Below are 14 point defects in crystals that contain gold. For each, the defect formation energy and maximum shift of a host atom are given. The values come from PBEsol calculations in VASP.

```
crystal,crystal structure,defect,defect formation energy (eV),max. shift of a host atom (Å)
AlGaAu,I-4m2,"Al-on-Ga antisite, +4.5% biaxial strain in the (001) plane, cell of 24 atoms",-0.28,0.03
InAg9AuSn,P4mm,"Au-on-Ag antisite (next to 8 Ag, 2 Au and 2 Sn), cell of 24 atoms",-0.12,0.02
AlAuO2,R-3m,"Au vacancy, cell of 27 atoms",0.11,0.07
In2Ag9Au,P4/mmm,"In-on-Ag antisite (site 2 of 4), cell of 24 atoms",0.30,0.09
YAgAu4,F-43m,"Ag vacancy, cell of 23 atoms",0.73,0.01
Li2CdAu,Heusler,"Cd-on-Au antisite, cell of 32 atoms",0.78,0.06
AlGa7Au4,Amm2,"Ga-on-Au antisite (next to 8 Ga), cell of 24 atoms",0.79,0.05
InAu3,Pmmn,"In vacancy, cell of 31 atoms",0.84,0.11
AgAuTe4,P2/c,"Te vacancy (4-fold site), cell of 23 atoms",1.22,0.31
Au3PS3,R3c,"S-on-P antisite, cell of 28 atoms",1.30,0.43
Ca2AuAs,Immm,"Au-on-Ca antisite, −3% biaxial strain in the (110) plane, cell of 32 atoms",2.17,0.21
RbAuSe,Cmcm,"Rb vacancy, +1.6% biaxial strain in the (100) plane, cell of 23 atoms",2.74,0.46
Y3Au3Sb4,I-43d,"Y vacancy, cell of 39 atoms",4.38,0.06
Au,fcc,"Au interstitial, cell of 28 atoms",6.12,0.41
```

The maximum shift of a host atom is largest for the Rb vacancy in RbAuSe, 0.46 Å, and smallest for the Ag vacancy in YAgAu4, 0.01 Å. In most cases a larger maximum shift of a host atom goes with a higher defect formation energy. This is a tendency, not a law. Not every pair fits. For the Te vacancy in AgAuTe4 the maximum shift of a host atom is 0.31 Å and the defect formation energy is 1.22 eV. For the Y vacancy in Y3Au3Sb4 they are 0.06 Å and 4.38 eV. The defect formation energy of the Te vacancy in AgAuTe4 is lower, although its maximum shift of a host atom is larger. Of the crystals listed, 3 contain aluminium. Mean maximum shift of a host atom: 0.05 Å. Mean for the remainder: 0.20 Å. We treat neutral defects only. The reference for exchanged atoms is the pure elements.